A table of minimum direct gaps for crystals that contain niobium

What follows is a table of 6 crystals that contain niobium together with their minimum direct gaps. The values are not measured but calculated, using rVV10 as implemented in VASP. It should be said that the structures were not relaxed in these calculations but had been relaxed beforehand with PBE. The column of mean atomic masses is derived from the formulae and does not depend on the calculations.

```
crystal    structure  mean atomic mass (u)  minimum direct gap (eV)
LuNbO4         P-4m2                    55                     2.07
LaNbO4         P-4m2                    49                     2.06
LaNbO4        I4_1/a                    49                     4.20
Nb3Ga3N8          Pm                    43                     2.02
Na2TaNbO6        R-3                    42                     2.31
NbAlO4         P-4m2                    31                     2.17
```

Of the crystals listed, LaNbO4 (I4_1/a) has the largest minimum direct gap, 4.20 eV, and Nb3Ga3N8 the smallest, at 2.02 eV. If one sets the minimum direct gap against the mean atomic mass, no consistent pattern emerges for these crystals.